### Results for crystals of space group P4/mmm, density of states near the Fermi level and formation energy

Calculated here with r2SCAN in the unnamed plane-wave code: density of states near the Fermi level and formation energy of 13 crystals of space group P4/mmm, one row per crystal.

| crystal | DOS within 0.2 eV of the Fermi level (states/eV per atom) | formation energy (eV/atom) |
|---|---|---|
| ZnGa2SiO6 | 0.232 | -1.113 |
| CaYFe2O5 | 0.245 | -2.448 |
| La2NiSiS6 | 0.247 | -1.317 |
| ZrAl6W | 0.292 | -0.338 |
| Pd4SiGe | 0.318 | -0.541 |
| Al3Ni2Pt | 0.368 | -0.774 |
| Ca2Ni2O5 | 0.409 | -1.940 |
| TaRu3Si2 | 0.526 | -0.585 |
| Zr3AlIn2 | 0.623 | -0.459 |
| TiAl2Co | 0.685 | -0.478 |
| TiAg3 | 0.755 | 0.063 |
| Ta3Co2Cu | 0.937 | 0.057 |
| Ti2TaMo3 | 1.498 | -0.061 |

At the top of the range sits TiAg3, with a formation energy of 0.063 eV/atom. CaYFe2O5 is at the bottom with -2.448 eV/atom. Sorting by formation energy roughly sorts by density of states near the Fermi level as well, with a higher formation energy usually meaning a higher density of states near the Fermi level. Not every pair follows the tendency. The formation energy of ZrAl6W is higher than that of TaRu3Si2 (-0.338 eV/atom versus -0.585 eV/atom), while its density of states near the Fermi level of 0.292 states/eV per atom is lower than the 0.526 states/eV per atom of TaRu3Si2. Also off the trend are ZnGa2SiO6 and Ca2Ni2O5. The formation energy of ZnGa2SiO6 is higher (-1.113 eV/atom against -1.940 eV/atom), while its density of states near the Fermi level is lower than that of Ca2Ni2O5 (0.232 states/eV per atom against 0.409 states/eV per atom). Mean formation energy: -1.834 eV/atom for the 3 crystals that contain oxygen, -0.443 eV/atom for all others.